For 9 crystals of space group Pmmm, the table gives the Young's modulus, minimum optical phonon frequency, mean nearest-neighbour distance and bulk modulus. These are calculated values, obtained with PET-MAD-S 1.6 in UPET 0.3.1.

```
crystal     Young's modulus (GPa)  min. optical phonon at Γ (cm⁻¹)  mean nearest-neighbour distance (Å)  bulk modulus (GPa)
CsKCa2Sb2                    25.4                            22.82                                 3.35               20.35
CsKCa2As2                    33.8                            26.40                                 3.16               25.02
CsKCa2P2                     37.0                            26.86                                 3.09               27.00
Mg2Sn2Te3S                   72.9                          -158.86                                 2.94               47.07
AlIn3Sb3As                   69.5                            31.45                                 2.87               55.98
ZrTaSi2                     148.6                          -138.40                                 2.65              127.76
HfTiV2Si4                   113.2                           -69.66                                 2.55              137.41
HfTa3C4                     362.1                            75.25                                 2.24              248.96
Ru3WO8                      251.6                           -42.45                                 1.95              243.89
```

Crystals with a higher Young's modulus mostly have a higher bulk modulus as well, though the trend is not strict. The trend does not hold for Mg2Sn2Te3S and AlIn3Sb3As. With 72.9 GPa against 69.5 GPa, Mg2Sn2Te3S has the higher Young's modulus, and still its bulk modulus, at 47.07 GPa, is lower than that of AlIn3Sb3As, at 55.98 GPa.

If you see a negative phonon frequency in this table, read it as an imaginary frequency. It means the structure would not stay in this form.